**Calculated effective hole mass and band gap of crystals that contain carbon**

The table below lists the calculated effective hole mass and band gap of 17 crystals that contain carbon. All values were obtained with LAK in VASP.

| crystal | structure | hole mass (mₑ) | band gap (eV) |
|---|---|---|---|
| CaCO3 | R-3c | 2.70 | 5.775 |
| BaCdC2O6 | R-3m | 2.06 | 3.512 |
| TiSiC2 | P3m1 | 1.78 | 1.336 |
| HfTi2SiC4 | P3m1 | 1.55 | 1.197 |
| KTeCN | Pbcm | 1.47 | 3.194 |
| NaPCO | R3m | 1.19 | 2.785 |
| HfSiC2 | P3m1 | 1.04 | 1.440 |
| ZrSiC2 | P3m1 | 0.81 | 1.245 |
| Si4SnC5 | R3m | 0.63 | 1.504 |
| Si2C3 | I-4m2 | 0.57 | 1.973 |
| CaAl2C2 | P-3m1 | 0.48 | 1.344 |
| SiSnC2 | R3m | 0.41 | 1.660 |
| Ge3C5 | P-43m | 0.40 | 1.438 |
| SiC7 | P-43m | 0.39 | 3.362 |
| SnC7 | P-43m | 0.35 | 1.830 |
| GeC7 | P-43m | 0.34 | 2.955 |
| GePbC2 | P-4m2 | 0.09 | 0.374 |

In this table, the effective hole mass and the band gap show no clear relation to each other. The largest effective hole mass in the table belongs to CaCO3, at 2.70 mₑ, and the smallest to GePbC2, at 0.09 mₑ.